## Point defects in crystals that contain germanium compared by maximum atomic spin moment, substitution energy and gap between filled and empty levels

This table holds maximum atomic spin moment, substitution energy and gap between filled and empty levels for 7 point defects in crystals that contain germanium. The values come from r2SCAN calculations run in the unnamed plane-wave code.

```
crystal,crystal structure,defect,max. spin moment of an atom (μB),substitution energy (eV),gap between filled and empty levels (eV)
ZnGeO3,Pnma,"Ga-doped, cell of 40 atoms",0.06,1.250,0.0
Mg2SiGeO6,R3,"In-doped, cell of 40 atoms",0.09,6.525,0.0
Si3Ge2SnN8,Pm,"Al-doped, cell of 42 atoms",0.23,0.667,0.0
BaGeB2O6,R-3,"P-doped, cell of 40 atoms",0.31,6.931,1.9
SiGe4SnN8,I-4,"In-doped, cell of 28 atoms",0.41,1.830,0.3
Si3Ge3N8,P-6,"C-doped, cell of 42 atoms",0.43,3.053,1.4
GeO2,P3_121,"V-doped, cell of 27 atoms",0.79,-1.863,0.8
```

The gap between filled and empty levels and the maximum atomic spin moment tend to rise together: a larger gap between filled and empty levels usually comes with a larger maximum atomic spin moment. The tendency does not hold for P-doped BaGeB2O6 and V-doped GeO2. The gap between filled and empty levels of P-doped BaGeB2O6 is larger, at 1.9 eV against 0.8 eV, but its maximum atomic spin moment is smaller: 0.31 μB against 0.79 μB. The defect energies are for neutral defects, with atoms exchanged with the pure elements.